The following table contains calculated values of gap between filled and empty levels and substitution energy for 7 point defects in crystals that contain aluminium. The calculations were carried out in VASP with PBEsol.

| crystal | crystal structure | defect | gap between filled and empty levels (eV) | substitution energy (eV) |
|---|---|---|---|---|
| AlN | wurtzite | C-doped, +0.75% biaxial strain in the (0001) plane, cell of 36 atoms | 0.16 | 5.1 |
| Al4AsP3 | R3m | Sb-doped, cell of 32 atoms | 0.71 | 1.1 |
| AlGaIn2O6 | R3 | Cd-doped, cell of 40 atoms | 0.00 | 4.1 |
| ScAl2InO6 | P-3m1 | Zn-doped, cell of 30 atoms | 0.00 | 5.6 |
| AlP | zinc blende | V-doped, cell of 54 atoms | 0.40 | 1.7 |
| YScAl2N4 | R-3m | C-doped, cell of 32 atoms | 0.00 | 4.2 |
| Al2CdSe4 | I-4 | Bi-doped, cell of 35 atoms | 0.09 | 2.2 |

It can be seen that substitution energy and gap between filled and empty levels mostly run in opposite directions: the crystals with a higher substitution energy usually have a smaller gap between filled and empty levels. Not all crystals follow the trend, as C-doped AlN and Cd-doped AlGaIn2O6 show. The substitution energy is higher for C-doped AlN (5.1 eV versus 4.1 eV), but the gap between filled and empty levels of C-doped AlN, 0.16 eV, is larger than that of Cd-doped AlGaIn2O6, 0.00 eV.

The defects are neutral, and their energies are given for atoms exchanged with the pure elements.